We have now completed HSE06+D3 calculations in VASP for 9 crystals of space group Pnma, and the table below gives the resulting minimum direct gap, maximum zone-centre phonon frequency without LO shift and density for each of them.

| crystal | minimum direct gap (eV) | max. phonon at Γ, no LO shift (cm⁻¹) | density (g/cm³) |
|---|---|---|---|
| H4CSN2 | 4.669 | 3599.3 | 1.5 |
| N2O | 7.727 | 2499.2 | 1.5 |
| CO2 | 8.440 | 2479.1 | 1.6 |
| CO | 7.699 | 2235.4 | 1.1 |
| Te2C | 1.843 | 1137.9 | 3.9 |
| SeC | 4.237 | 1101.9 | 2.3 |
| HgO | 3.028 | 620.2 | 10.4 |
| Sb2S3 | 2.004 | 361.1 | 4.6 |
| Sb2Se3 | 1.461 | 241.1 | 5.8 |

Looking across the table, the maximum zone-centre phonon frequency without LO shift and the density mostly move in opposite directions, so that a higher maximum zone-centre phonon frequency without LO shift usually comes with a lower density. The comparison between H4CSN2 and CO runs the other way. Although the maximum zone-centre phonon frequency without LO shift of H4CSN2 is higher, at 3599.3 cm⁻¹ against 2235.4 cm⁻¹, its density is higher, at 1.5 g/cm³ against 1.1 g/cm³. The mean density of the 5 crystals that contain carbon is 2.1 g/cm³. The crystals that remain have a mean density of 5.6 g/cm³. The density ranges from 1.1 g/cm³ for CO up to 10.4 g/cm³ for HgO.